# Comparing density and mean nearest-neighbour distance among crystals of space group C222

For 18 crystals of space group C222, the density and mean nearest-neighbour distance were computed with PBE. The program used was GPAW. The table summarises the results. Unlike the other columns, the mean atomic mass does not come from the calculations but from the formula of each crystal. Measured volumes are usually slightly smaller than those from PBE, so the calculated densities tend to be slightly too low.

```
crystal,mean atomic mass (u),density (g/cm³),mean nearest-neighbour distance (Å)
RbKMg4As2S2,44,2.372,2.5966
Ti2SnO6,34,2.684,1.8317
SnC2O6,27,3.584,1.4478
ScGa3Ge2S8,47,3.955,2.4684
Zr2HfTiS8,55,3.958,2.4781
Al8CuAg3,50,4.856,2.6445
Si4Ge6SnPb,73,4.867,2.4939
AlIn4SbAs6,88,5.001,2.6108
Ga2InAs3,80,5.150,2.5344
Ti2TaVSi8,46,5.463,2.5210
Ta2VSi6,65,7.573,2.5378
AuHgGe8,98,7.937,2.6555
In8AuPd,122,8.080,2.8216
AuHgSn8,135,8.242,2.9288
TaNb2Ge6,89,9.032,2.6842
W2MoGe6,100,10.764,2.6641
AuHgPb8,206,11.030,3.0146
Ta2WGe6,109,11.254,2.6607
```

Of the crystals in the table, Ta2WGe6 has the highest density, 11.254 g/cm³, and RbKMg4As2S2 has the lowest, 2.372 g/cm³. When we compare density and mean atomic mass, we find that the two tend to rise together: a higher density mostly goes with a higher mean atomic mass. The trend does not hold for Ti2TaVSi8 and Zr2HfTiS8. Although the density of Ti2TaVSi8 is higher (5.463 g/cm³ compared with 3.958 g/cm³), its mean atomic mass of 46 u is lower than the 55 u of Zr2HfTiS8. The comparison of Zr2HfTiS8 and Ti2TaVSi8 shows that heavier atoms do not always mean a higher density. The volume per atom of Zr2HfTiS8 is 23.3 Å³, while that of Ti2TaVSi8 is 14.0 Å³. Dividing mass by volume per atom, we find that the extra room taken by the atoms of Zr2HfTiS8 gives it the lower density. The 3 crystals that contain sulfur have a mean density of 3.428 g/cm³, while the others have a mean of 7.034 g/cm³.